Using VASP, I obtained the distance to the site's neighbours and change in volume per atom of 19 point defects in crystals that contain hafnium at the PBEsol level. These calculated values are listed in the table.

| crystal | crystal structure | defect | mean distance to neighbours (Å) | change in volume (%) |
|---|---|---|---|---|
| Hf3NbN4 | Pm-3m | O-doped, cell of 32 atoms | 2.30 | 0.039 |
| ZrHfN2 | P-6m2 | V-doped, cell of 36 atoms | 2.20 | −1.443 |
| Hf5TiN6 | P4/mmm | 10% Zr | 2.25 | 0.360 |
| HfTi3Si4 | Pm | 8.33% Nb | 2.64 | 0.204 |
| HfO2 | P2_1/c | Nb-doped, cell of 24 atoms | 2.11 | −0.330 |
| Hf2HC | R-3m | O-doped, cell of 28 atoms | 2.24 | −1.029 |
| ZrHfTi2Si8 | Pm | Ta-doped, cell of 24 atoms | 2.72 | 0.356 |
| HfTi3N4 | Cmmm | 12.5% O | 2.25 | 0.654 |
| HfNbWC3 | P3m1 | 3.7% N | 2.30 | 0.005 |
| CaHfNi10 | P6/mmm | 3.33% Cd | 2.52 | 2.092 |
| HfCo2Si2 | I4/mmm | As-doped, cell of 25 atoms | 2.28 | 0.678 |
| Hf2Ti2CN3 | R-3m | 16.7% P | 2.54 | 6.223 |
| ZrHf3N4 | Pmmm | 6.25% C | 2.24 | 0.508 |
| HfSnO4 | Cmmm | 6.25% N, −0.8% biaxial strain in the (010) plane | 2.10 | 0.127 |
| ZrHfO4 | Pc | Y-doped, cell of 24 atoms | 2.26 | 2.364 |
| ZrHfSi2O8 | I-4m2 | 25% Sb | 1.99 | 4.494 |
| Hf2SiAs3 | P-4m2 | 25% Zr | 2.79 | 0.612 |
| HfSi3O8 | C2 | F-doped, cell of 24 atoms | 1.65 | 1.435 |
| Ba3Hf2SnO9 | P4/mmm | Rb-doped, cell of 30 atoms | 2.97 | 0.220 |

Of the crystals in the table, Rb-doped Ba3Hf2SnO9 has the largest distance to the site's neighbours, 2.97 Å, and F-doped HfSi3O8 has the smallest, 1.65 Å. The change in volume per atom and the distance to the site's neighbours show no consistent relation across these crystals.